Computed band gap, maximum atomic spin moment, mean nearest-neighbour distance and density for crystals of four elements

Calculations with r2SCAN in the unnamed code have now been completed for 9 crystals of four elements, and the table presents the resulting band gap, maximum atomic spin moment, mean nearest-neighbour distance and density.

| crystal | structure | band gap (eV) | max. spin moment of an atom (μB) | mean nearest-neighbour distance (Å) | density (g/cm³) |
|---|---|---|---|---|---|
| MnInAsSe | R3m | 0.48 | 4.49 | 2.574 | 4.9 |
| Mn2HgIr4Ge | R-3m | 0.00 | 3.74 | 2.572 | 16.2 |
| Fe4CoNi2Pt | P4/mmm | 0.00 | 3.09 | 2.508 | 10.3 |
| MnFe4Co2Pt | P4/mmm | 0.00 | 3.10 | 2.501 | 9.9 |
| La2InFeO6 | R-3 | 1.49 | 4.05 | 2.100 | 6.9 |
| Sr2TiFeO6 | Fm-3m | 0.00 | 3.26 | 2.089 | 5.4 |
| HfVSn2O8 | Immm | 0.71 | 0.89 | 1.993 | 7.1 |
| BaSrMn2F12 | R-3m | 3.39 | 2.56 | 1.919 | 4.5 |
| Li2CuW2O8 | P-1 | 1.10 | 0.69 | 1.864 | 6.9 |

A larger maximum atomic spin moment is, for the most part, accompanied by a larger mean nearest-neighbour distance. One departure from the trend concerns La2InFeO6 and Fe4CoNi2Pt. With a maximum atomic spin moment of 4.05 μB, La2InFeO6 lies above Fe4CoNi2Pt at 3.09 μB, but its mean nearest-neighbour distance, 2.100 Å, is smaller than that of Fe4CoNi2Pt, 2.508 Å.

These calculations leave open whether all of the crystals can actually be made, and some of them have so far existed only on paper.